A table of longitudinal speed of sound, Debye temperature, lattice parameter a and elastic constant C13 for crystals of space group R3c that contain oxygen

To get a feel for how such data can be read, we start from a table of 6 crystals of space group R3c that contain oxygen. Their longitudinal speed of sound, Debye temperature, lattice parameter a and elastic constant C13 were calculated with SevenNet-l3i5+D3(BJ) in SevenNet 0.13.0.

| crystal | longitudinal speed of sound (km/s) | elastic Debye temperature (K) | a (Å) | C13 (GPa) |
|---|---|---|---|---|
| NaNbO3 | 6.05 | 436 | 5.5271 | 68.03 |
| LiTaO3 | 5.52 | 473 | 5.1577 | 86.02 |
| AlInO3 | 7.05 | 607 | 5.1719 | 86.81 |
| ScAlO3 | 8.96 | 765 | 5.0785 | 112.06 |
| ScInO3 | 6.75 | 495 | 5.4410 | 116.85 |
| MgSiO3 | 9.93 | 913 | 4.8530 | 122.03 |

If we sort the table by lattice parameter a, NaNbO3 comes out on top with 5.5271 Å, and MgSiO3 sits at the bottom with 4.8530 Å. There is a clear inverse trend between the lattice parameter a and the Debye temperature. On the whole, the crystals with a larger lattice parameter a show a lower Debye temperature. An exception can be found in AlInO3 and LiTaO3. With 5.1719 Å, AlInO3 has a larger lattice parameter a than LiTaO3 with 5.1577 Å, yet its Debye temperature (607 K) is higher than the Debye temperature of LiTaO3 (473 K).